We collect here the defect formation energy and gap between filled and empty levels of 17 point defects in crystals that contain silicon. PBEsol calculations in VASP provide every value.

| crystal | crystal structure | defect | defect formation energy (eV) | gap between filled and empty levels (eV) |
|---|---|---|---|---|
| Ge2SiN4 | I-42d | Ge-on-Si antisite, cell of 28 atoms | 2.48 | 2.51 |
| Si5Ge3 | Cm | Ge vacancy (site 1 of 3), cell of 31 atoms | 3.13 | 0.00 |
| K2SiF6 | Fm-3m | H interstitial, cell of 37 atoms | 2.53 | 3.81 |
| Si4SnC5 | R3m | Si vacancy (site 1 of 4), cell of 39 atoms | 7.40 | 0.00 |
| Si5SnC6 | P3m1 | C-on-Si antisite (site 4 of 5), cell of 48 atoms | 4.26 | 0.46 |
| GeSiC2 | P6_3mc | C vacancy (next to 3 Ge and 1 Si), cell of 31 atoms | 2.34 | 0.00 |
| Si2GeN4 | Pm | N vacancy (site 2 of 8), cell of 27 atoms | 3.66 | 0.00 |
| CaLi2SiO4 | I-42m | Ca vacancy, cell of 31 atoms | 9.32 | 0.00 |
| MgSiN2 | P3m1 | Si vacancy, cell of 35 atoms | 7.46 | 0.00 |
| Mg2SiGeO6 | Cm | F interstitial, cell of 31 atoms | 0.59 | 0.18 |
| Si2Ge3 | R-3m | Si interstitial, cell of 31 atoms | 2.97 | 0.00 |
| Si5Ge2C3 | C2 | C vacancy (site 1 of 2), cell of 29 atoms | 2.26 | 0.00 |
| Si5GeN8 | R-3m | H interstitial, cell of 29 atoms | 2.92 | 0.00 |
| Ti4Pt4SiGe3 | Amm2 | Ti vacancy (site 2 of 3), cell of 23 atoms | 4.35 | 0.00 |
| Si2Ge | P3m1 | Si vacancy (site 6 of 8), cell of 35 atoms | 3.26 | 0.00 |
| SiGe | P-3m1 | Si vacancy (next to 3 Ge and 1 Si), −1.2% biaxial strain in the (0001) plane, cell of 31 atoms | 2.24 | 0.00 |
| SiSn | zinc blende | Li interstitial, cell of 33 atoms | 0.01 | 0.00 |

The defect formation energy varies from crystal to crystal without any evident link to the gap between filled and empty levels. Averaged over the 11 crystals that contain germanium, the defect formation energy comes to 2.75 eV, compared with 5.16 eV for the rest.